# Calculated band gap, volume per atom and density for crystals of two elements

Below are band gap, volume per atom and density of 12 crystals of two elements. All values come from revPBE+D3(BJ) calculations run in VASP.

| crystal | band gap (eV) | volume per atom (Å³) | density (g/cm³) |
|---|---|---|---|
| CaS (zinc blende) | 3.96 | 30.14 | 1.99 |
| TlBi (CsCl type) | 0.00 | 29.49 | 11.64 |
| CaS (P6_3/mmc) | 2.80 | 27.25 | 2.20 |
| CdSe (rock salt) | 0.00 | 22.38 | 7.10 |
| AlP (wurtzite) | 1.98 | 19.89 | 2.42 |
| NaAg2 (cubic Laves) | 0.00 | 19.86 | 6.65 |
| NaAu2 (cubic Laves) | 0.00 | 19.59 | 11.78 |
| SiO2 (P6_3/mmc) | 5.58 | 17.23 | 1.93 |
| HgO (Pnma) | 1.11 | 16.99 | 10.58 |
| HgO (P3_121) | 1.18 | 16.99 | 10.59 |
| InN (wurtzite) | 0.00 | 15.73 | 6.80 |
| BN (wurtzite) | 5.22 | 5.86 | 3.52 |

As a rule, though not without exceptions, a crystal with a larger band gap has a lower density. Not every pair follows this. For HgO (P3_121) the band gap is 1.18 eV, for NaAg2 it is 0.00 eV, yet the density of HgO (P3_121), at 10.59 g/cm³, is higher than the 6.65 g/cm³ of NaAg2. The density is highest for NaAu2 and lowest for SiO2, at 11.78 g/cm³ and 1.93 g/cm³.